We consider 9 films that contain oxygen. Their band gap and electron affinity were computed in the unnamed code at the HSEsol level and are listed below. Before these calculations, all structures were relaxed with r2SCAN.

| crystal | crystal structure | film | band gap (eV) | electron affinity (eV) |
|---|---|---|---|---|
| CdO(001) | P4_2/mnm | 7.2 Å | 1.8 | 4.8 |
| MgZn4O5(100) | C2/m | 13.0 Å | 1.1 | 4.5 |
| TaVO5(010) | P2_1/m | 5.6 Å | 3.6 | 4.5 |
| Mg3Zn2CdO6(10-10) | P31m | 10.0 Å | 3.3 | 3.6 |
| MgZnO2(010) | C2/m | 7.5 Å | 2.4 | 3.3 |
| LiNbO3(001) | C2/c | 9.8 Å | 4.1 | 3.1 |
| TiZnO3(0001) | R-3 | 13.8 Å | 4.8 | 2.6 |
| ThSiO4(110) | I4_1/amd | 7.6 Å | 5.6 | 2.4 |
| MgTiO3(0001) | R-3 | 9.2 Å | 5.3 | 1.5 |

The electron affinity spans a range from 1.5 eV for MgTiO3(0001) to 4.8 eV for CdO(001). Crystals with a larger band gap tend to have a smaller electron affinity. The rule is not strict. TaVO5(010) is an exception. Its band gap is larger than that of MgZnO2(010) (3.6 eV against 2.4 eV). Yet its electron affinity, 4.5 eV, is larger than that of MgZnO2(010), 3.3 eV.